# Density of states near the Fermi level, mean nearest-neighbour distance and work function of films that contain niobium

Listed here are 15 films that contain niobium and their density of states near the Fermi level, mean nearest-neighbour distance and work function, each value calculated by VASP with r2SCAN.

<table>
<tr><th>crystal</th><th>crystal structure</th><th>film</th><th>DOS within 0.2 eV of the Fermi level (states/eV per atom)</th><th>mean nearest-neighbour distance (Å)</th><th>work function (eV)</th></tr>
<tr><td>NbO2(100)</td><td>C2/m</td><td>18.4 Å</td><td>0.312</td><td>1.9203</td><td>2.74</td></tr>
<tr><td>HfNbO4(100)</td><td>P-42_1m</td><td>7.2 Å</td><td>0.300</td><td>1.9406</td><td>3.92</td></tr>
<tr><td>TaNbN2(11-20)</td><td>P-6m2</td><td>4.4 Å</td><td>0.788</td><td>2.1000</td><td>4.14</td></tr>
<tr><td>ZrTiNbN3(010)</td><td>Imm2</td><td>6.6 Å</td><td>0.359</td><td>2.1224</td><td>2.53</td></tr>
<tr><td>Nb2C(100)</td><td>Pnma</td><td>10.9 Å</td><td>0.596</td><td>2.1463</td><td>3.26</td></tr>
<tr><td>ZrNbC2(11-20)</td><td>R-3m</td><td>9.6 Å</td><td>0.361</td><td>2.1651</td><td>3.35</td></tr>
<tr><td>NbN(10-10)</td><td>NiAs type</td><td>10.2 Å</td><td>0.394</td><td>2.1696</td><td>3.75</td></tr>
<tr><td>NbS(11-20)</td><td>WC type</td><td>8.2 Å</td><td>0.783</td><td>2.4858</td><td>4.02</td></tr>
<tr><td>NbP(11-20)</td><td>WC type</td><td>8.2 Å</td><td>0.458</td><td>2.4869</td><td>4.00</td></tr>
<tr><td>NbNi3(100)</td><td>Pmmn</td><td>6.3 Å</td><td>0.466</td><td>2.4873</td><td>4.73</td></tr>
<tr><td>NbWSi2Ge2(100)</td><td>C2/m</td><td>8.1 Å</td><td>0.518</td><td>2.5765</td><td>4.34</td></tr>
<tr><td>TaNbSe8(100)</td><td>P422</td><td>11.8 Å</td><td>0.399</td><td>2.5793</td><td>5.40</td></tr>
<tr><td>TiNbGe4(110)</td><td>F222</td><td>4.3 Å</td><td>0.369</td><td>2.6048</td><td>4.45</td></tr>
<tr><td>NbMo2(10-10)</td><td>P-3m1</td><td>11.6 Å</td><td>0.704</td><td>2.6297</td><td>3.96</td></tr>
<tr><td>TiNbAl6(010)</td><td>C2/m</td><td>5.7 Å</td><td>0.690</td><td>2.6836</td><td>4.42</td></tr>
</table>

Mean nearest-neighbour distance is largest for TiNbAl6(010) (2.6836 Å) and smallest for NbO2(100) (1.9203 Å). Mean nearest-neighbour distance tends to be larger where work function is larger.

One exception: the work function of TaNbN2(11-20) is larger than that of NbN(10-10), 4.14 eV against 3.75 eV, yet its mean nearest-neighbour distance, 2.1000 Å, is smaller than 2.1696 Å. A further exception is NbNi3(100) versus NbMo2(10-10). Despite the larger work function of NbNi3(100), 4.73 eV against 3.96 eV, its mean nearest-neighbour distance is smaller, 2.4873 Å against 2.6297 Å.